### Crystals of space group P-43m: formation energy, band gap and mean nearest-neighbour distance

Here are 9 crystals of space group P-43m with their formation energy, band gap and mean nearest-neighbour distance. The values come from WC calculations run in GPAW.

```
crystal  formation energy (eV/atom)  band gap (eV)  mean nearest-neighbour distance (Å)
MgZn3S4                       -0.97           2.26                               2.3411
Ga4AsP3                       -0.36           1.18                               2.3893
Ga4SbP3                       -0.27           0.38                               2.4248
GaB3P4                        -0.20           0.24                               2.0490
Si3P4                         -0.13           0.16                               2.2790
Si3As4                        -0.01           0.24                               2.4049
Si3Sb4                         0.20           0.00                               2.6175
Si3Bi4                         0.31           0.00                               2.7156
GaB3Sb4                        0.37           0.00                               2.3390
```

The series Si3P4 0.16 eV, Si3As4 0.24 eV, Si3Sb4 0.00 eV, Si3Bi4 0.00 eV swaps one element for the next one down the group, but the band gap follows no steady trend. Band gap and formation energy tend to move in opposite directions here. The crystals with a larger band gap mostly show a lower formation energy. Compare Si3As4 and Si3P4: Si3As4 has a band gap of 0.24 eV and Si3P4 one of 0.16 eV, so Si3As4 has the larger band gap. Its formation energy is higher, though: -0.01 eV/atom for Si3As4, -0.13 eV/atom for Si3P4. For the 4 crystals that contain silicon, the band gap averages 0.10 eV. The others average 0.81 eV.

With WC, calculated band gaps are typically on the small side compared with measurement.